The substitution energy and distance to the site's neighbours of 19 point defects in crystals that contain silicon are listed in the table below. All values were calculated with PBEsol in the unnamed plane-wave code.

```
crystal       crystal structure                                                                defect  substitution energy (eV)  mean distance to neighbours (Å)
Ni2Pt2SiGe3                  Pm                                            Pb-doped, cell of 32 atoms                      4.27                             2.81
SrSi2                    P4_332                                            As-doped, cell of 24 atoms                     −0.09                             2.50
ZrHfTi2Si4                  P-1                                            Ge-doped, cell of 32 atoms                      0.30                             2.67
Ti2Pt2SiGe                P-4m2                                            Cu-doped, cell of 24 atoms                      2.54                             2.49
NiSi                      P2_13                                            Ir-doped, cell of 32 atoms                     −0.30                             2.46
Si4Ge3SnC2                   Cm                                            Sb-doped, cell of 30 atoms                      0.84                             2.55
TiTaSi4                    Amm2                                            Mo-doped, cell of 30 atoms                      1.42                             2.64
Si3Ge2SnC2                 P3m1                                            Bi-doped, cell of 32 atoms                      0.49                             2.55
SiGe                      P-6m2  Sb-doped, +0.8% biaxial strain in the (0001) plane, cell of 36 atoms                      0.83                             2.60
SiB3                       Imma                                            Hg-doped, cell of 64 atoms                      5.61                             2.22
MoSi2                    P6_222                                             B-doped, cell of 27 atoms                      1.31                             2.54
TiNiSi2                    Pmmm                                            Co-doped, cell of 32 atoms                      0.11                             2.58
Si                         Ia-3                                            Bi-doped, cell of 64 atoms                      1.26                             2.70
W4Si5Ge3                     Cm                                            Zr-doped, cell of 36 atoms                     −0.68                             2.71
Ag2HgSiSe2S2                 C2                                            Te-doped, cell of 32 atoms                      0.43                             2.52
CoNiSi2                  Pmc2_1                                            Sn-doped, cell of 32 atoms                      1.52                             2.55
SiC                      P6_3mc                                             N-doped, cell of 32 atoms                     −0.26                             1.92
MgSiN2                     P3m1                                             C-doped, cell of 36 atoms                      2.63                             1.88
CdAg2SiS4                Pmn2_1                                            Sb-doped, cell of 32 atoms                      2.50                             2.50
```

When the crystals are compared by substitution energy, no consistent pattern in the distance to the site's neighbours emerges. The distance to the site's neighbours is largest for Pb-doped Ni2Pt2SiGe3 (2.81 Å) and smallest for C-doped MgSiN2 (1.88 Å). The energies reported are those of neutral defects, for which atoms are exchanged with the pure elements.